**Table of volume per atom, density and lattice parameter c for crystals of space group P4/mmm that contain selenium**

Recorded below are the volume per atom, density and lattice parameter c of 11 crystals of space group P4/mmm that contain selenium. Every value was calculated with AM05 using VASP.

```
crystal     volume per atom (Å³)  density (g/cm³)  c (Å)
SnPbTeSe                  30.276            7.301  6.227
NaLiSc2Se4                20.502            4.411  5.341
Sn2SeS                    25.214            5.737  5.867
SrNbSeO2                  17.169            5.638  5.178
Cd2SeS                    21.236            6.566  5.549
SrMgSe2                   25.961            4.315  5.921
RbSr3AsSe2                36.351            3.793  6.101
Ge2SeS                    20.358            5.226  5.463
InPbSe2                   26.927            7.400  6.006
Pb2SeS                    27.366            7.971  6.028
Ge2TeSe                   23.816            6.133  5.758
```

Sorting the table by lattice parameter c shows the volume per atom increasing for the most part. The tendency fails for SnPbTeSe relative to RbSr3AsSe2: the lattice parameter c is larger for SnPbTeSe (6.227 Å, as against 6.101 Å), whereas the volume per atom is smaller (30.276 Å³, as against 36.351 Å³).